**Young's modulus, maximum zone-centre phonon frequency without LO shift and volume per atom of crystals that contain iridium**

Logged here are 10 crystals that contain iridium with their Young's modulus, maximum zone-centre phonon frequency without LO shift and volume per atom, computed at the PBE level using VASP 6.6.1.

| crystal | Young's modulus (GPa) | max. phonon at Γ, no LO shift (cm⁻¹) | volume per atom (Å³) |
|---|---|---|---|
| PtIrW2 (Pmm2) | 453.36 | 184.2 | 15.329 |
| FeIr3 (Cu3Au type) | 404.79 | 174.3 | 14.009 |
| ZrIr3 (Cu3Au type) | 384.77 | 200.8 | 15.735 |
| Ir3Si (Cu3Au type) | 351.00 | 202.4 | 14.053 |
| NiIrW2 (Pmmm) | 348.06 | 231.6 | 14.387 |
| Al4RhIr3 (Im-3m) | 267.69 | 335.0 | 13.669 |
| TiIrO4 (Cmmm) | 258.99 | 743.3 | 10.911 |
| Ta2Ir (I4/mcm) | 209.41 | 253.7 | 17.614 |
| Pt3IrSi4 (Pm) | 208.63 | 415.7 | 15.088 |
| AlAgPtIr (P4mm) | 147.56 | 309.6 | 15.473 |

The highest maximum zone-centre phonon frequency without LO shift in the table belongs to TiIrO4 (743.3 cm⁻¹), and the lowest to FeIr3 (174.3 cm⁻¹). Where the Young's modulus is higher, the maximum zone-centre phonon frequency without LO shift is mostly lower, though not in every case. Compare TiIrO4 and AlAgPtIr. Although TiIrO4 has the higher Young's modulus (258.99 GPa, with 147.56 GPa for AlAgPtIr), its maximum zone-centre phonon frequency without LO shift is higher, at 743.3 cm⁻¹ against 309.6 cm⁻¹.

PBE usually gives volumes slightly larger than measured, and so densities slightly too low.